### Band gaps across crystals that contain aluminium

Here we turn to 19 crystals that contain aluminium. Their band gaps, as calculated with PBE0 in VASP 6.6.1, are listed in the table that follows. Before these calculations were made, the crystal structures had been relaxed with a different method, PBE. We should add that the mean atomic mass does not come from the calculations, since it is fixed by the chemical formula alone.

```json
[
  {"crystal": "Al2SiO5 (P-1)", "mean atomic mass (u)": 20.3, "band gap (eV)": 7.9},
  {"crystal": "ScAlO3 (R32)", "mean atomic mass (u)": 24.0, "band gap (eV)": 7.1},
  {"crystal": "YAlO3 (R32)", "mean atomic mass (u)": 32.8, "band gap (eV)": 6.5},
  {"crystal": "Al5BN6 (R32)", "mean atomic mass (u)": 19.1, "band gap (eV)": 5.6},
  {"crystal": "ScAl5N6 (R32)", "mean atomic mass (u)": 22.0, "band gap (eV)": 4.7},
  {"crystal": "AlCuO2 (P6_3/mmc)", "mean atomic mass (u)": 30.6, "band gap (eV)": 4.1},
  {"crystal": "Nb3Al3N8 (Pm)", "mean atomic mass (u)": 33.7, "band gap (eV)": 3.5},
  {"crystal": "AlP (wurtzite)", "mean atomic mass (u)": 29.0, "band gap (eV)": 3.4},
  {"crystal": "Al3GaP4 (P-43m)", "mean atomic mass (u)": 34.3, "band gap (eV)": 3.0},
  {"crystal": "Al2Ga3P5 (I-4m2)", "mean atomic mass (u)": 41.8, "band gap (eV)": 2.9},
  {"crystal": "AlIn2N3 (P-3m1)", "mean atomic mass (u)": 49.8, "band gap (eV)": 2.7},
  {"crystal": "Al6SbAs3P2 (Cm)", "mean atomic mass (u)": 47.5, "band gap (eV)": 2.6},
  {"crystal": "ScAl3In2N6 (P3m1)", "mean atomic mass (u)": 36.6, "band gap (eV)": 2.4},
  {"crystal": "YSc2Al2N5 (C2/m)", "mean atomic mass (u)": 30.3, "band gap (eV)": 2.4},
  {"crystal": "Al2SbP (Cm)", "mean atomic mass (u)": 51.7, "band gap (eV)": 2.3},
  {"crystal": "YScAlN3 (P3m1)", "mean atomic mass (u)": 33.8, "band gap (eV)": 2.1},
  {"crystal": "AlInSbP (Cm)", "mean atomic mass (u)": 73.6, "band gap (eV)": 1.8},
  {"crystal": "AlCo4CuSe8 (F-43m)", "mean atomic mass (u)": 68.4, "band gap (eV)": 1.8},
  {"crystal": "AlGa2Sb3 (Imm2)", "mean atomic mass (u)": 88.6, "band gap (eV)": 1.6}
]
```

The band gap ranges from 1.6 eV for AlGa2Sb3 up to 7.9 eV for Al2SiO5. The table suggests that the mean atomic mass generally runs against the band gap: crystals whose band gap is larger mostly have a mean atomic mass that is lower. The tendency does not hold for AlIn2N3 and YScAlN3. With a larger band gap (2.7 eV against 2.1 eV), AlIn2N3 still has a higher mean atomic mass (49.8 u against 33.8 u). Among the crystals, 4 contain oxygen. Their band gap averages 6.4 eV, and that of the others averages 2.9 eV.